For 13 crystals that contain oxygen, the mean nearest-neighbour distance and effective hole mass were calculated with r2SCAN in VASP. The values are collected in the following table.

| crystal | mean nearest-neighbour distance (Å) | hole mass (mₑ) |
|---|---|---|
| Be3CdO4 (I-42m) | 1.74 | 2.274 |
| SnSiO4 (P-42_1m) | 1.83 | 1.544 |
| ScV2GaO8 (P-1) | 1.81 | 2.481 |
| ZrTiSnPbO6 (Imm2) | 2.02 | 0.623 |
| TiSiO4 (P-3m1) | 1.69 | 1.164 |
| AlBiO3 (P-3m1) | 2.14 | 1.372 |
| Ti2Sb2O7 (Fd-3m) | 2.03 | 1.502 |
| NbSi2BiO8 (I-4m2) | 1.73 | 0.578 |
| SrCa2P2O8 (R-3m) | 1.74 | 1.957 |
| Sr3Zr2PbO9 (P4/mmm) | 2.25 | 0.589 |
| ScInO3 (P6_3/mmc) | 2.11 | 1.401 |
| BaZr2PbO6 (I-42m) | 2.23 | 1.223 |
| Sr3Nb2O8 (R-3m) | 1.99 | 2.236 |

Among these crystals, Sr3Zr2PbO9 has the largest mean nearest-neighbour distance, at 2.25 Å, and TiSiO4 the smallest, at 1.69 Å. Knowing the mean nearest-neighbour distance of a crystal in this table gives no clear indication of its effective hole mass. SnSiO4 and ScV2GaO8 have nearly the same mean nearest-neighbour distance, 1.83 Å and 1.81 Å, but clearly different values of effective hole mass, 1.544 mₑ and 2.481 mₑ.